Here we collect 11 crystals of space group P3m1 and list their volume per atom, formation energy and density. All values were calculated with PBE, using SIESTA.

```json
[
  {"crystal": "BaLiLaHf3O9", "volume per atom (Å³)": 14.35, "formation energy (eV/atom)": -3.289, "density (g/cm³)": 7.43},
  {"crystal": "Zn2CdO3", "volume per atom (Å³)": 13.62, "formation energy (eV/atom)": -1.399, "density (g/cm³)": 5.92},
  {"crystal": "Zn5CoO6", "volume per atom (Å³)": 12.35, "formation energy (eV/atom)": -1.326, "density (g/cm³)": 5.40},
  {"crystal": "Mg2Hg4SeS5", "volume per atom (Å³)": 25.93, "formation energy (eV/atom)": -0.776, "density (g/cm³)": 5.82},
  {"crystal": "CdHg3Se2S2", "volume per atom (Å³)": 27.78, "formation energy (eV/atom)": -0.456, "density (g/cm³)": 6.99},
  {"crystal": "Al3SbP2", "volume per atom (Å³)": 23.92, "formation energy (eV/atom)": -0.421, "density (g/cm³)": 3.06},
  {"crystal": "Al3CoCu", "volume per atom (Å³)": 14.37, "formation energy (eV/atom)": -0.404, "density (g/cm³)": 4.70},
  {"crystal": "In3SbP2", "volume per atom (Å³)": 29.93, "formation energy (eV/atom)": -0.153, "density (g/cm³)": 4.88},
  {"crystal": "SiGeSn", "volume per atom (Å³)": 26.92, "formation energy (eV/atom)": 0.121, "density (g/cm³)": 4.51},
  {"crystal": "ZrSi3Ge4", "volume per atom (Å³)": 24.08, "formation energy (eV/atom)": 0.152, "density (g/cm³)": 4.02},
  {"crystal": "In2BSb2As", "volume per atom (Å³)": 28.46, "formation energy (eV/atom)": 0.181, "density (g/cm³)": 5.43}
]
```

As a rule, the crystals with a larger volume per atom also have a higher formation energy, though the rule is not strict. Mg2Hg4SeS5 and Al3CoCu run against this: Mg2Hg4SeS5 has the larger volume per atom (25.93 Å³ against 14.37 Å³), yet its formation energy is lower (-0.776 eV/atom against -0.404 eV/atom). The same thing happens for CdHg3Se2S2 and ZrSi3Ge4. Although CdHg3Se2S2 has the larger volume per atom of the two (27.78 Å³ compared with 24.08 Å³), its formation energy (-0.456 eV/atom) is lower than that of ZrSi3Ge4 (0.152 eV/atom). Of all the crystals listed, In2BSb2As has the highest formation energy (0.181 eV/atom) and BaLiLaHf3O9 the lowest (-3.289 eV/atom).